Calculations with PBEsol+D3(BJ)+ATM in GPAW supply the density and volume per atom of the 8 crystals with the zinc-blende structure gathered in the following table. The mean atomic mass is given by the chemical formula alone and was not calculated.

```
crystal  mean atomic mass (u)  density (g/cm³)  volume per atom (Å³)
CuI                     95.22             6.14                 25.75
ZnSe                    72.18             5.50                 21.77
ZnS                     48.72             4.31                 18.77
HfN                     96.25            11.21                 14.26
BAs                     42.87             5.34                 13.33
GaN                     41.87             5.96                 11.66
BP                      20.89             3.06                 11.35
CrN                     33.00             5.35                 10.24
```

Crystals with a larger volume per atom mostly have a higher mean atomic mass as well. One exception is ZnSe: its volume per atom is larger than that of HfN (21.77 Å³ against 14.26 Å³), yet its mean atomic mass, 72.18 u, is lower than that of HfN, 96.25 u.